Below are transverse speed of sound, elastic constant C13, Young's modulus and Poisson's ratio of 12 crystals of space group R-3, all computed with SevenNet-l3i5 using SevenNet 0.13.0.

```
crystal,transverse speed of sound (km/s),C13 (GPa),Young's modulus (GPa),Poisson's ratio
Lu6AlGaO12,2.867,122.11,188,0.31
Sc3GaO6,4.119,71.64,182,0.29
Sr2LaTaO6,2.714,68.13,123,0.32
ScAl3O6,5.387,66.91,265,0.25
ScAlIn2O6,3.773,66.15,206,0.27
In2CdSiO6,3.152,63.58,169,0.30
CoCu5Sn6,1.525,60.53,52,0.39
Lu2CdSiO6,2.615,54.93,147,0.31
Y2ScAlO6,3.728,52.75,176,0.29
Li16Sb2N8O,4.472,51.94,144,0.21
LiBiO3,1.574,22.58,46,0.38
LiNbS3,2.177,20.84,40,0.31
```

A higher Young's modulus mostly goes with a higher elastic constant C13. This does not hold for Y2ScAlO6 and Sr2LaTaO6. Although Y2ScAlO6 has the higher Young's modulus (176 GPa against 123 GPa), its elastic constant C13 of 52.75 GPa is lower than the 68.13 GPa of Sr2LaTaO6.

For the 3 entries that contain lithium, the mean elastic constant C13 comes to 31.79 GPa, compared with 69.64 GPa for the rest. Values of elastic constant C13 run from 20.84 GPa (LiNbS3) up to 122.11 GPa (Lu6AlGaO12).